**Crystals with the rock-salt structure and their density of states near the Fermi level and lattice parameter a**

The table holds 13 crystals with the rock-salt structure. It lists their density of states near the Fermi level and lattice parameter a. VASP was used to compute these with SCAN. The mean atomic mass does not come from the calculations. The formula fixes it.

| crystal | DOS within 0.2 eV of the Fermi level (states/eV per atom) | a (Å) | mean atomic mass (u) |
|---|---|---|---|
| BiTe | 0.70 | 6.425 | 168.29 |
| BeTe | 0.29 | 5.337 | 68.31 |
| ZrSi | 0.22 | 5.389 | 59.65 |
| TiSi | 0.24 | 5.076 | 37.98 |
| SnSb | 0.44 | 6.121 | 120.23 |
| NbAs | 0.85 | 5.250 | 83.91 |
| TiC | 0.13 | 4.323 | 29.94 |
| InSb | 0.60 | 6.051 | 118.29 |
| TiGe | 0.26 | 5.133 | 60.25 |
| TaN | 0.40 | 4.383 | 97.48 |
| CdO | 0.08 | 4.717 | 64.20 |
| HfC | 0.12 | 4.614 | 95.25 |
| SnP | 0.30 | 5.557 | 74.84 |

NbAs has the highest density of states near the Fermi level in the table, at 0.85 states/eV per atom. CdO has the lowest, at 0.08 states/eV per atom. The density of states near the Fermi level mostly grows with the mean atomic mass. A few crystals may break this pattern. An exception: HfC has a mean atomic mass of 95.25 u, above the 60.25 u of TiGe. Its density of states near the Fermi level, 0.12 states/eV per atom, is lower than the 0.26 states/eV per atom of TiGe. Compare also SnSb with NbAs. The mean atomic mass is higher for SnSb, at 120.23 u against 83.91 u. The density of states near the Fermi level does not follow. For SnSb it is 0.44 states/eV per atom, and for NbAs it is 0.85 states/eV per atom, so it is lower for SnSb. The series TiC 0.13 states/eV per atom, TiSi 0.24 states/eV per atom, TiGe 0.26 states/eV per atom replaces one element by the next in its group. Each step raises the density of states near the Fermi level.